Below are the mean nearest-neighbour distance, density and band gap of 8 crystals that contain nitrogen. They were calculated with RPBE. The program was VASP 6.6.1. Unlike the other columns, the mean atomic mass does not come from the calculations. It is read off the formula. One should expect RPBE to give band gaps somewhat below the measured values.

```
crystal    structure  mean nearest-neighbour distance (Å)  density (g/cm³)  band gap (eV)  mean atomic mass (u)
Nb4Al2CN       P-3m1                                 2.37              6.4            0.0                  56.5
Ti2PN           R-3m                                 2.25              4.6            0.0                  35.2
NbN        rock salt                                 2.22              8.1            0.0                  53.5
Ti2NbW3N6       P3m1                                 2.18             11.0            0.0                  68.7
Si2PbN4        I-42d                                 1.82              6.1            0.6                  45.6
ZnSiN2           R3m                                 1.80              4.6            0.5                  30.4
Al2BN3         I-4m2                                 1.78              3.2            3.0                  17.8
Si2N2O        Cmc2_1                                 1.68              2.7            5.0                  20.0
```

Crystals with a larger band gap mostly have a smaller mean nearest-neighbour distance. Si2PbN4 and ZnSiN2 go against this tendency. The band gap of Si2PbN4 is larger, at 0.6 eV against 0.5 eV. Yet its mean nearest-neighbour distance is larger, at 1.82 Å against 1.80 Å.